### Formation energies across crystals of space group P6_3/mmc

VASP calculations at the PBEsol level gave the formation energies of the 13 crystals of space group P6_3/mmc listed here. The mean atomic mass is not a calculated result but follows from the formula.

```
crystal	mean atomic mass (u)	formation energy (eV/atom)
Ni2Mo	71.11	-0.0250
Ti3SnC2	47.72	-0.8864
BaRuO3	57.28	-1.9118
Mn2W	97.91	-0.1492
Ti3Ni	50.57	-0.0899
Al3Cu	36.12	0.0118
Pt2Sn3	149.26	-0.5359
Sc3Al	40.46	-0.2761
Ti3In	64.61	-0.1727
WMo2N3	69.63	-0.5626
Sr3Ca	75.73	0.0123
SrTl2	165.46	-0.3993
Cu3Sn	77.34	-0.0293
```

Knowing the formation energy of a crystal in this table says little about its mean atomic mass. The formation energy ranges from -1.9118 eV/atom for BaRuO3 to 0.0123 eV/atom for Sr3Ca.